Films that contain gallium: calculated ionisation energy and electron affinity

Using VASP 6.6.1 with PBE, ionisation energy and electron affinity were calculated for 18 films that contain gallium. The table gives the results.

\begin{tabular}{lrrrr}
\hline
crystal & crystal structure & film & ionisation energy (eV) & electron affinity (eV) \\
\hline
AlGaO3(0001) & – & 9 Å, Ga at the surface & 6.5 & 3.1 \\
ScGaO3(11-20) & R-3 & 5.2 Å & 6.5 & 3.7 \\
Ga3AlN4(010) & Cm & 6.4 Å & 5.9 & 3.9 \\
AlGa2P3(010) & Imm2 & 17.5 Å & 5.5 & 4.3 \\
GaCuS2(11-20) & P3m1 & 3.8 Å & 5.5 & 3.6 \\
AlGa2SbP2(11-20) & P3m1 & 4.1 Å & 5.4 & 3.7 \\
Al5GaAs6(10-10) & P31m & 12.1 Å & 5.3 & 4.0 \\
Ga2In2AsPN2(11-20) & – & 8 Å, P at the surface & 5.2 & 4.6 \\
GaAlAs2(100) & C2 & 20.3 Å & 5.1 & 4.1 \\
Ga4InAs5(11-20) & R3m & 8.3 Å & 4.9 & 3.9 \\
Al2Ga2InSb5(100) & Imm2 & 4.5 Å & 4.9 & 3.8 \\
GaInSbAs(11-20) & P3m1 & 8.7 Å & 4.8 & 4.0 \\
Al5GaSb6(010) & Cm & 6.6 Å & 4.8 & 4.8 \\
GaIn3Sb4(010) & Cm & 11.5 Å & 4.5 & 4.0 \\
GaIn2Sb3(010) & Imm2 & 6.9 Å & 4.5 & 4.4 \\
GaSb(10-10) & wurtzite & 11.4 Å & 4.5 & 4.1 \\
K3GaP2(110) & C2/c & 7.3 Å & 3.5 & 2.3 \\
NbGaC2(10-10) & P6\_3mc & 11.9 Å & 3.5 & 3.4 \\
\hline
\end{tabular}

Here the electron affinity gives no useful hint about the ionisation energy. Between K3GaP2(110) (2.3 eV) and Al5GaSb6(010) (4.8 eV) lies the whole spread of electron affinity in this table.